Values of mean nearest-neighbour distance and density in a set of crystals of space group Pm

We calculated the mean nearest-neighbour distance and density of 16 crystals of space group Pm with PBE+D3(BJ), using CP2K, and list them in the following table. The mean atomic mass is not a calculated result but follows from the chemical formula.

| crystal | mean nearest-neighbour distance (Å) | density (g/cm³) | mean atomic mass (u) |
|---|---|---|---|
| AlB7P2N6 | 1.594 | 2.2 | 16 |
| Al3InAs2P2 | 2.424 | 3.7 | 51 |
| AlGaSbAs | 2.533 | 4.7 | 73 |
| AlGa3C2O2 | 1.930 | 4.9 | 37 |
| SiGe5Sn2 | 2.504 | 5.1 | 79 |
| Sn4TeSe2S5 | 2.660 | 5.2 | 77 |
| Zn4Te2SeS | 2.447 | 5.3 | 78 |
| GaInSe2 | 2.515 | 5.3 | 86 |
| Cd4Te2SeS | 2.646 | 5.5 | 102 |
| Ge5Sn2C5 | 1.972 | 5.6 | 55 |
| Zn3HgSe4 | 2.478 | 6.1 | 89 |
| BiSb3Te2Se4 | 2.873 | 6.6 | 115 |
| HgPb3Se4 | 2.841 | 7.0 | 142 |
| Bi2Sb2Te5S | 2.975 | 7.0 | 133 |
| Hg4Te2SeS | 2.671 | 7.6 | 146 |
| CuAg5Ge2 | 2.767 | 9.5 | 94 |

The mean atomic mass is usually higher where the density is higher. Ge5Sn2C5 runs against this trend: its density is higher than that of SiGe5Sn2 (5.6 g/cm³ against 5.1 g/cm³), yet its mean atomic mass is lower (55 u against 79 u). SiGe5Sn2 is less dense than Ge5Sn2C5 even though its atoms are heavier. The reason is that they take up more room, with a volume per atom of 25.6 Å³ against 16.3 Å³.